# Calculated mean nearest-neighbour distance, maximum atomic spin moment and work function of films that contain oxygen

The table below lists the mean nearest-neighbour distance, maximum atomic spin moment and work function of 7 films that contain oxygen, all calculated with PBE in Quantum ESPRESSO.

| crystal | crystal structure | film | mean nearest-neighbour distance (Å) | max. spin moment of an atom (μB) | work function (eV) |
|---|---|---|---|---|---|
| VMnO4(100) | Cmmm | 12.7 Å | 1.841 | 2.7 | 6.35 |
| VO2(001) | P4_2/mnm | 4.3 Å | 1.811 | 0.6 | 4.93 |
| MoO2(100) | P4_2/mnm | 11.7 Å | 1.977 | 1.1 | 4.67 |
| VWO4(100) | Cmmm | 13.3 Å | 1.903 | 1.3 | 4.67 |
| Fe2NiO3(001) | I4/mmm | 6.5 Å | 2.081 | 3.4 | 3.85 |
| Sr2CoReO6(100) | I4/m | 5.6 Å | 1.922 | 2.0 | 3.69 |
| Ba2RuO4(001) | I4/mmm | 13.6 Å | 2.240 | 0.9 | 1.99 |

The mean nearest-neighbour distance does not follow the maximum atomic spin moment in any obvious way here.